**The lattice parameter a, density, linear thermal expansion coefficient at 300 K and shear modulus of crystals of space group P-43m that contain nitrogen from calculation**

The table below lists the lattice parameter a, density, linear thermal expansion coefficient at 300 K and shear modulus of 10 crystals of space group P-43m that contain nitrogen, all calculated with PBEsol in VASP.

| crystal | a (Å) | density (g/cm³) | linear thermal expansion at 300 K (×10⁻⁶/K) | shear modulus (GPa) |
|---|---|---|---|---|
| Al4P3N | 5.18 | 2.6 | 3.5 | 54.64 |
| Al4PN3 | 4.66 | 3.0 | 4.2 | 81.89 |
| Al3BN4 | 4.20 | 3.3 | 3.4 | 145.49 |
| Ga4P3N | 5.20 | 4.5 | 5.1 | 57.86 |
| Ga4As3N | 5.37 | 5.5 | 6.5 | 43.82 |
| Ga3BN4 | 4.27 | 5.9 | 3.9 | 138.23 |
| In4As3N | 5.81 | 5.9 | 4.7 | 25.30 |
| Ga4SbN3 | 4.93 | 6.1 | 6.8 | 40.60 |
| In4AsN3 | 5.26 | 6.6 | 5.1 | 36.49 |
| In3BN4 | 4.63 | 6.9 | 4.5 | 79.79 |

At one end of the range is Ga4SbN3, whose linear thermal expansion coefficient at 300 K is largest in the table at 6.8 ×10⁻⁶/K, and at the other end is Al3BN4, whose linear thermal expansion coefficient at 300 K is smallest, at 3.4 ×10⁻⁶/K. As a rule, though not without exceptions, the crystals whose shear modulus is higher have a smaller linear thermal expansion coefficient at 300 K. Look at Ga4As3N and In4As3N to see that the rule is not strict: Ga4As3N has a higher shear modulus (43.82 GPa against 25.30 GPa), but a larger linear thermal expansion coefficient at 300 K (6.5 ×10⁻⁶/K against 4.7 ×10⁻⁶/K). The 3 crystals that contain aluminium have a mean linear thermal expansion coefficient at 300 K of 3.7 ×10⁻⁶/K, while the rest average 5.2 ×10⁻⁶/K. For Al3BN4 3.4 ×10⁻⁶/K, Ga3BN4 3.9 ×10⁻⁶/K, In3BN4 4.5 ×10⁻⁶/K, where one element is replaced by the next one down the same group, the linear thermal expansion coefficient at 300 K goes up at each step.